Change in volume per atom and distance to the site's neighbours of tin-doped crystals that contain silicon

Calculations with r2SCAN+rVV10 in the unnamed code provide the change in volume per atom and distance to the site's neighbours of 11 tin-doped crystals that contain silicon, which are given in the table below.

```
crystal      crystal structure                      defect  change in volume (%)  mean distance to neighbours (Å)
SiN2                      Pa-3  Sn-doped, cell of 48 atoms                   2.9                             2.07
Pt2Si                   I4/mmm  Sn-doped, cell of 24 atoms                   2.5                             2.76
WSi2                    P6_222  Sn-doped, cell of 27 atoms                   2.6                             2.70
TiFe4Si3                P4/mmm  Sn-doped, cell of 32 atoms                   2.7                             2.46
SiBi4Te7                 P-3m1  Sn-doped, cell of 48 atoms                  -0.8                             3.13
Si3N4                     P31c  Sn-doped, cell of 28 atoms                   4.3                             1.97
In4SiGe3O14               R-3m  Sn-doped, cell of 44 atoms                   2.1                             2.04
ZnSiN2                  Pna2_1  Sn-doped, cell of 32 atoms                   3.5                             2.01
ScGaSiGeO7                  P1  Sn-doped, cell of 44 atoms                   2.3                             1.98
ZnCu2SiTe4               I-42m  Sn-doped, cell of 32 atoms                   1.9                             2.77
YSi3                    I4/mmm  Sn-doped, cell of 32 atoms                   2.1                             2.73
```

As the change in volume per atom increases, the distance to the site's neighbours mostly decreases. Not every pair follows this pattern. For Sn-doped SiN2 the change in volume per atom is 2.9 % and for Sn-doped ScGaSiGeO7 it is 2.3 %, so Sn-doped SiN2 has the larger change in volume per atom, yet the distance to the site's neighbours of Sn-doped SiN2, 2.07 Å, is larger than the 1.98 Å of Sn-doped ScGaSiGeO7.

The tendency is also not followed by Sn-doped WSi2 and Sn-doped In4SiGe3O14. In this pair it is Sn-doped WSi2 that has the larger change in volume per atom, at 2.6 % compared with 2.1 % for Sn-doped In4SiGe3O14. Its distance to the site's neighbours, however, is larger, amounting to 2.70 Å as against 2.04 Å. The distance to the site's neighbours is largest for Sn-doped SiBi4Te7, at 3.13 Å, and smallest for Sn-doped Si3N4, at 1.97 Å.